## Films that contain palladium: work function and surface energy

Listed below are 11 films that contain palladium. Their work function and surface energy were calculated in GPAW with r2SCAN.

| crystal | crystal structure | film | work function (eV) | surface energy (J/m²) |
|---|---|---|---|---|
| HfPdSi(001) | Pnma | 15.0 Å | 3.80 | 2.5 |
| PdIrGe2(010) | Pmc2_1 | 18.6 Å | 4.39 | 1.6 |
| NiPdGe2(010) | Pmc2_1 | 6.0 Å | 4.18 | 1.5 |
| Lu2InPd2(100) | P4/mbm | 7.6 Å | 3.38 | 1.4 |
| CoNiPdSi6(100) | Imm2 | 3.8 Å | 4.59 | 1.4 |
| LaPd2Ge2(100) | I4/mmm | 8.7 Å | 4.01 | 1.3 |
| CaPd2Ge2(100) | I4/mmm | 8.5 Å | 4.10 | 1.1 |
| Ag2PdO2(010) | Immm | 6.8 Å | 4.96 | 0.9 |
| In3Pd2(11-20) | P-3m1 | 4.5 Å | 4.42 | 0.9 |
| PdSe(11-20) | NiAs type | 5.7 Å | 5.04 | 0.6 |
| PdSe2(001) | Pa-3 | 12.5 Å | 5.01 | 0.3 |

PdSe(11-20) tops the table in work function with 5.04 eV, and Lu2InPd2(100) comes last with 3.38 eV. Crystals with a larger work function mostly have a lower surface energy. PdIrGe2(010) and LaPd2Ge2(100) go against this. PdIrGe2(010) has the larger work function (4.39 eV against 4.01 eV) but a higher surface energy (1.6 J/m² against 1.3 J/m²).